**Table of band gaps for crystals of space group Pbcm**

Quantum ESPRESSO 7.5 was used to calculate the band gaps of 9 crystals of space group Pbcm with PBEsol, and the results were entered in the table. Unlike the other columns, the mean atomic mass was derived from the formula rather than calculated.

```
crystal	band gap (eV)	mean atomic mass (u)
VTlO3	2.76	60.66
CsAsO2	3.73	59.96
KTeCN	2.54	48.18
RbAsO2	3.78	48.10
Mn4BC	0.00	40.43
VAgSeO5	0.40	39.72
KAsO2	3.60	36.50
NaHSe	2.19	34.32
NaHO	3.36	13.33
```

In these data, the band gap did not follow the mean atomic mass in any recognisable way. Divided into the 3 crystals that contain arsenic and the remaining ones, the table gave mean values of band gap of 3.70 eV and 1.88 eV. Down the group, the band gap did not change in one direction throughout: KAsO2 3.60 eV, RbAsO2 3.78 eV, CsAsO2 3.73 eV.